This table covers 12 crystals that contain cadmium. For each, the volume per atom, minimum optical phonon frequency and band gap were computed with r2SCAN. The unnamed code was used.

| crystal | structure | volume per atom (Å³) | min. optical phonon at Γ (cm⁻¹) | band gap (eV) |
|---|---|---|---|---|
| CdCo6Cu2Si3 | Cmmm | 11.17 | 131.87 | 0.0 |
| Zn3CdO4 | P-4m2 | 12.79 | 64.32 | 0.7 |
| Li2CdPt | F-43m | 15.80 | 128.84 | 0.0 |
| CdAu | NiAs type | 22.17 | 78.75 | 0.0 |
| Zn2CdSeS2 | Cmc2_1 | 22.33 | 51.17 | 2.0 |
| InCd | WC type | 24.38 | 23.91 | 0.0 |
| BeCdTeSe | P3m1 | 25.67 | 50.09 | 0.9 |
| ZnCdTeSe | P3m1 | 28.73 | 35.71 | 0.4 |
| Cd2TeS | P3m1 | 30.10 | 33.06 | 0.5 |
| ZnCd3HgTe5 | Cm | 33.85 | 22.10 | 0.8 |
| TaGaCd2Bi4 | Pmm2 | 35.18 | 16.56 | 0.0 |
| Cs4CdAsP | R3m | 47.11 | 27.55 | 0.9 |

Of all entries, the minimum optical phonon frequency of CdCo6Cu2Si3 is highest (131.87 cm⁻¹). That of TaGaCd2Bi4 is lowest (16.56 cm⁻¹). When the crystals are compared, a larger volume per atom is usually matched by a lower minimum optical phonon frequency. One exception is ZnCdTeSe compared with InCd: ZnCdTeSe has the larger volume per atom of the two (28.73 Å³ against 24.38 Å³), yet its minimum optical phonon frequency is higher (35.71 cm⁻¹ against 23.91 cm⁻¹).